Crystals of space group I-4m2 that contain oxygen, with calculated lattice parameter a, elastic constant C13 and maximum zone-centre phonon frequency without LO shift

Calculations with PET-OMAD-S in UPET gave the lattice parameter a, elastic constant C13 and maximum zone-centre phonon frequency without LO shift of the 8 crystals of space group I-4m2 that contain oxygen listed here. The column of mean atomic masses was obtained from the formulas, not from the calculations.

| crystal | mean atomic mass (u) | a (Å) | C13 (GPa) | max. phonon at Γ, no LO shift (cm⁻¹) |
|---|---|---|---|---|
| La3Si2N3O4 | 48.2 | 3.635 | 123.7 | 916.6 |
| La3Ge2N3O4 | 55.7 | 3.842 | 135.6 | 817.7 |
| ZrGeO4 | 38.0 | 3.814 | 135.1 | 710.9 |
| MoGeO4 | 38.8 | 3.791 | 121.3 | 697.9 |
| NbGeO4 | 38.3 | 3.826 | 101.2 | 651.5 |
| NbWO4 | 56.8 | 3.986 | 35.4 | 601.0 |
| WGeO4 | 53.4 | 3.838 | 76.4 | 597.7 |
| Zn2CdO3 | 48.5 | 3.314 | 119.4 | 504.0 |

- Crystals with a higher maximum zone-centre phonon frequency without LO shift tended to have a higher elastic constant C13 as well.
- Not every crystal followed this tendency. NbWO4, with a maximum zone-centre phonon frequency without LO shift of 601.0 cm⁻¹, had a higher maximum zone-centre phonon frequency without LO shift than Zn2CdO3 (504.0 cm⁻¹), yet its elastic constant C13 of 35.4 GPa was lower than the 119.4 GPa of Zn2CdO3.
- The maximum zone-centre phonon frequency without LO shift was almost equal for NbWO4 (601.0 cm⁻¹) and WGeO4 (597.7 cm⁻¹), whereas the elastic constant C13 was distinctly different (35.4 GPa and 76.4 GPa).